The table lists the density and mean nearest-neighbour distance of 14 crystals that contain niobium, which we calculate with r2SCAN in VASP 6.6.1. We take the mean atomic mass from the formula, not from the calculations.

| crystal | density (g/cm³) | mean nearest-neighbour distance (Å) | mean atomic mass (u) |
|---|---|---|---|
| Ta5NbSb2 (P-4m2) | 14.036 | 2.71 | 155 |
| NbW (P3m1) | 13.201 | 2.73 | 138 |
| Nb3Ga2W3 (R32) | 12.412 | 2.60 | 121 |
| Ta2NbWMo2C3N3 (Cm) | 12.003 | 2.17 | 76 |
| HfNbN2 (C2/m) | 11.066 | 2.19 | 75 |
| TaNbC2 (R-3m) | 10.943 | 2.23 | 74 |
| TaNb2N3 (P2_1/m) | 10.537 | 2.19 | 68 |
| HfTa2Nb2Si5 (R3m) | 8.296 | 2.57 | 87 |
| TaNbO4 (P2_1/c) | 7.935 | 2.01 | 56 |
| NbPb2AsO6 (Pmm2) | 7.568 | 1.99 | 68 |
| Zr3NbC4 (Pm-3m) | 6.851 | 2.32 | 52 |
| Li2TaNbO6 (R3) | 6.051 | 1.93 | 38 |
| KBaNbSnO6 (F-43m) | 5.966 | 2.18 | 48 |
| Nb2Al3C4 (P6_3/mmc) | 5.185 | 2.06 | 35 |

The density tends to rise with the mean atomic mass: where the mean atomic mass is higher, the density is mostly higher too. The tendency does not hold for HfTa2Nb2Si5 and HfNbN2. Although HfTa2Nb2Si5 has the higher mean atomic mass of the two, 87 u against 75 u, its density of 8.296 g/cm³ is lower than the 11.066 g/cm³ of HfNbN2. The larger volume per atom of HfTa2Nb2Si5, 17.3 Å³ compared with 11.2 Å³, explains why it is less dense than HfNbN2 even though its atoms are heavier. Ta5NbSb2 has the highest density in the table, 14.036 g/cm³, and Nb2Al3C4 has the lowest density, 5.185 g/cm³.